## Calculated band gap, ionisation energy and electron affinity of films that contain antimony

The table below lists the band gap, ionisation energy and electron affinity of 14 films that contain antimony, as calculated with r2SCAN in VASP 6.6.1. The crystal structures used here had previously been relaxed with PBE.

| crystal | crystal structure | film | band gap (eV) | ionisation energy (eV) | electron affinity (eV) |
|---|---|---|---|---|---|
| PbSb2O6(11-20) | P-31m | 10.8 Å | 2.717 | 7.5 | 4.8 |
| LiSbSe2(010) | Cm | 11.4 Å | 0.830 | 5.1 | 4.3 |
| B2SbP(11-20) | P3m1 | 3.5 Å | 0.988 | 5.3 | 4.4 |
| Sb4Te5Se(010) | C2/m | 4.2 Å | 1.627 | 5.2 | 3.5 |
| GaInSb2(11-20) | P3m1 | 9.1 Å | 1.131 | 5.0 | 3.8 |
| Al5SbAs3P(010) | Imm2 | 4.1 Å | 1.651 | 5.3 | 3.6 |
| SrSb2O6(11-20) | P-31m | 8.0 Å | 2.321 | 7.4 | 5.1 |
| GaIn2SbP2(11-20) | P3m1 | 4.3 Å | 1.833 | 5.5 | 3.6 |
| NaSbO3(10-11) | R-3 | 18.0 Å | 2.237 | 6.6 | 4.4 |
| Al4Ga2Sb3As3(100) | – | 8 Å, Sb at the surface | 0.837 | 4.9 | 4.0 |
| GaIn2Sb3(100) | I-4m2 | 9.2 Å | 0.705 | 4.8 | 4.1 |
| Al2InSb2As(11-20) | P3m1 | 6.6 Å | 0.444 | 5.2 | 4.7 |
| KSbS2(001) | C2/c | 11.9 Å | 1.677 | 5.0 | 3.3 |
| GaInSbP(11-20) | P3m1 | 6.4 Å | 0.515 | 5.1 | 4.6 |

A broad positive relation between band gap and ionisation energy is observed: a larger band gap mostly goes with a higher ionisation energy. A counterexample is GaInSb2(11-20), whose band gap (1.131 eV) is larger than that of Al2InSb2As(11-20) (0.444 eV) but whose ionisation energy (5.0 eV) is lower than the value for Al2InSb2As(11-20) (5.2 eV). Similarly, the results for KSbS2(001) and B2SbP(11-20) do not fit the tendency. With 1.677 eV and 0.988 eV, respectively, the band gap is larger for KSbS2(001), but the ionisation energy of KSbS2(001), 5.0 eV, is lower than that of B2SbP(11-20), 5.3 eV.